Gap between filled and empty levels and defect formation energy across point defects in crystals that contain gallium

Here is a table of 6 point defects in crystals that contain gallium with their gap between filled and empty levels and defect formation energy, all calculated with PBE in VASP.

| crystal | crystal structure | defect | gap between filled and empty levels (eV) | defect formation energy (eV) |
|---|---|---|---|---|
| Al3GaAs2P2 | Pm | P-on-Al antisite (site 3 of 3), cell of 32 atoms | 0.23 | 2.77 |
| Al3Ga3SbAs5 | P3m1 | Al vacancy (site 2 of 3), cell of 35 atoms | 0.00 | 3.58 |
| GaIn2As3 | Cm | In vacancy (site 3 of 4), cell of 35 atoms | 0.00 | 2.93 |
| GaInAsP | Cm | P-on-As antisite (next to 1 Ga and 3 In), cell of 36 atoms | 0.11 | -0.04 |
| Ga4SbAs3 | R3m | As vacancy (site 2 of 3), cell of 31 atoms | 0.00 | 2.71 |
| ScAlGa2N4 | P3m1 | Al-on-Ga antisite (site 1 of 2), cell of 32 atoms | 2.50 | -1.81 |

In most cases, a crystal whose gap between filled and empty levels is larger has a defect formation energy that is lower. An example that does not fit is the P-on-Al antisite in Al3GaAs2P2 against the P-on-As antisite in GaInAsP: 0.23 eV against 0.11 eV in gap between filled and empty levels, but 2.77 eV against -0.04 eV in defect formation energy, so the defect formation energy of the P-on-Al antisite in Al3GaAs2P2 is higher. If you take only the 3 crystals that contain aluminium, their mean gap between filled and empty levels is 0.91 eV. For the others it is 0.04 eV. The defect energies are for neutral defects, with atoms exchanged with the pure elements.